Crystals of space group Fm-3m that contain oxygen: calculated lattice parameter a, band gap and maximum atomic spin moment

This table contains 10 crystals of space group Fm-3m that contain oxygen. Their lattice parameter a, band gap and maximum atomic spin moment were computed in VASP 6.6.1 with PBEsol.

```
crystal    a (Å)  band gap (eV)  max. spin moment of an atom (μB)
Lu2TiCoO6  7.505          0.000                               0.8
Ba2CeRuO6  8.384          0.000                               1.4
Ba2NiWO6   8.010          0.914                               1.6
NiWPb2O6   7.895          0.957                               1.6
Pr2TiZnO6  7.760          0.000                               1.9
Ca2RuBiO6  8.281          0.000                               2.0
FePb2BiO6  8.136          0.000                               2.3
Ba2FeCuO6  7.863          0.000                               2.3
Ba2MnWO6   8.173          0.000                               4.4
Gd2TiAlO6  7.571          0.000                               6.5
```

The largest lattice parameter a in the table is found for Ba2CeRuO6 (8.384 Å), the smallest for Lu2TiCoO6 (7.505 Å). The band gap does not follow the lattice parameter a in any clear way here. The 3 crystals that contain titanium have a mean lattice parameter a of 7.612 Å. For the others, the mean is 8.106 Å.